### Calculated formation energy, maximum atomic spin moment, degree of spin polarisation near the Fermi level and volume per atom of crystals that contain nickel

These are my WC results from Quantum ESPRESSO 7.5 for 6 crystals that contain nickel, listing the formation energy, maximum atomic spin moment, degree of spin polarisation near the Fermi level and volume per atom of each.

| crystal | formation energy (eV/atom) | max. spin moment of an atom (μB) | degree of spin polarisation (%) | volume per atom (Å³) |
|---|---|---|---|---|
| Ni2Pd (CdI2 type) | 0.0801 | 0.779 | 78 | 12.10 |
| MnNi (CsCl type) | 0.0202 | 3.358 | 66 | 11.85 |
| AlCoNiIr (F-43m) | -0.2825 | 1.309 | 59 | 12.13 |
| FeNi2 (CdI2 type) | -0.0195 | 2.493 | 58 | 10.69 |
| CoNi2 (CdI2 type) | -0.0044 | 1.760 | 73 | 10.43 |
| Ni2Pt (CdI2 type) | 0.0146 | 0.765 | 76 | 12.35 |

In general, the formation energy and the degree of spin polarisation near the Fermi level go up together here. Where the formation energy is higher, the degree of spin polarisation near the Fermi level tends to be higher too. One case that doesn't fit is MnNi compared with CoNi2. The formation energy of MnNi is 0.0202 eV/atom and that of CoNi2 is -0.0044 eV/atom, but the degree of spin polarisation near the Fermi level of MnNi (66 %) is lower than the 73 % of CoNi2.